Results for sheets that contain sulfur, effective hole mass, energy above the bulk and layer spacing

What follows is a table of effective hole mass, energy above the bulk and layer spacing for 16 sheets that contain sulfur, computed with r2SCAN+D3(BJ) in VASP.

```
crystal	form	hole mass (mₑ)	energy above the bulk (J/m²)	layer spacing (Å)
Sb4Te4SeS	2 layers	0.69	0.38	10.08
GaIn3Se3S	2 layers	2.77	0.26	8.35
GaS	3 layers	4.92	0.28	7.77
WMoSeS3	2 layers	1.14	0.47	6.32
Sn4TeSe4S3	2 layers	0.43	0.31	6.30
W2MoS6	2 layers	1.14	0.47	6.20
Hf3Se5S	2 layers	0.21	0.35	6.19
WMo3S8	2 layers	1.03	0.47	6.19
Hf2Se3S	3 layers	0.21	0.34	6.16
HfSeS	5 layers	0.21	0.34	6.12
ZrSeS	5 layers	0.25	0.36	6.03
HfPtSe2S2	2 layers	0.36	0.40	6.00
Hf3SeS5	2 layers	0.27	0.34	5.98
SnS2	4 layers	2.30	0.30	5.94
ZrPtSe2S2	2 layers	0.68	0.41	5.90
ZrHfS4	2 layers	0.28	0.35	5.88
```

With layer spacing values of 6.20 Å and 6.19 Å, W2MoS6 and Hf3Se5S are nearly matched, whereas their energy above the bulk comes out at 0.47 J/m² and 0.35 J/m². Layer spacing and energy above the bulk show no clear relation here. Mean energy above the bulk: 0.47 J/m² for the 3 crystals that contain molybdenum, 0.34 J/m² for all the others.